Table of distance to the site's neighbours and change in volume per atom for point defects in crystals that contain sulfur

For 11 point defects in crystals that contain sulfur, the distance to the site's neighbours and change in volume per atom were computed with PET-OMat-S, using UPET 0.3.1. The results are given in the table.

```
crystal    crystal structure                                                               defect  mean distance to neighbours (Å)  change in volume (%)
PbS                rock salt                                                             12.5% Ir                             2.52                −5.185
CdAg2SiS4             Pmn2_1                                           Zn-doped, cell of 32 atoms                             2.40                −1.722
MgHgS2                  P3m1                                                             11.1% Ga                             2.33                −1.298
SnSO                   P2_13                                           Zr-doped, cell of 24 atoms                             2.08                −0.258
CdHgSeS                  R3m                                                               25% As                             2.61                −0.142
Hf2CS                   R-3m                                            P-doped, cell of 28 atoms                             2.64                −0.009
PdS2                    Pa-3                                           Cl-doped, cell of 24 atoms                             2.53                 0.606
BeS              zinc blende                                                             6.25% Br                             2.35                 1.091
Pb2TeS                  R-3m                                           Cl-doped, cell of 28 atoms                             3.24                 1.524
Zn3HgS4                P-4m2  Bi-doped, +1.2% biaxial strain in the (001) plane, cell of 32 atoms                             2.64                 2.666
KS                     P-62m                                                             16.7% Br                             3.09                 3.068
```

KS with 16.7% Br has the largest change in volume per atom in the table (3.068 %), and PbS with 12.5% Ir the smallest (−5.185 %). Crystals with a larger change in volume per atom mostly have a larger distance to the site's neighbours as well, though this is a tendency and not a strict rule. Zr-doped SnSO and PbS with 12.5% Ir go against this trend. Zr-doped SnSO has the larger change in volume per atom of the two (−0.258 % against −5.185 %), yet its distance to the site's neighbours (2.08 Å) is smaller than that of PbS with 12.5% Ir (2.52 Å). BeS with 6.25% Br is a further exception. Its change in volume per atom is larger than that of CdHgSeS with 25% As (1.091 % against −0.142 %), yet its distance to the site's neighbours is smaller than that of CdHgSeS with 25% As (2.35 Å against 2.61 Å).